Crystals of two elements: computed c-axis phonon-limited resistivity at 300 K, c-axis product of resistivity and mean free path and electron mean free path at 300 K

For 8 crystals of two elements, the c-axis phonon-limited resistivity at 300 K, c-axis product of resistivity and mean free path and electron mean free path at 300 K were calculated with PBEsol using the unnamed code, and the results are collected in the following table.

| crystal | structure | c-axis phonon-limited resistivity at 300 K (μΩ cm) | c-axis product of resistivity and mean free path (×10⁻¹⁶ Ω m²) | electron mean free path at 300 K (nm) |
|---|---|---|---|---|
| AgAu3 | P-3m1 | 3.6 | 11.08 | 33 |
| NiCu3 | P-6m2 | 4.0 | 11.25 | 27 |
| AlCu5 | P-62m | 3.0 | 6.82 | 24 |
| Hf2Si | I4/mcm | 13.6 | 11.02 | 9 |
| AlCu3 | I4/mmm | 4.9 | 7.56 | 17 |
| ScS | NiAs type | 21.4 | 9.84 | 6 |
| TiGa | P4/mmm | 28.6 | 12.24 | 7 |
| Ti2N | rutile | 12.4 | 7.45 | 6 |

- Where the electron mean free path at 300 K is longer, the c-axis phonon-limited resistivity at 300 K is mostly lower.
- Against this trend, TiGa has a longer electron mean free path at 300 K than Ti2N (7 nm and 6 nm), but a c-axis phonon-limited resistivity at 300 K that is higher, 28.6 μΩ cm as opposed to 12.4 μΩ cm.
- The 3 crystals that contain copper have a mean electron mean free path at 300 K of 23 nm, the others one of 12 nm.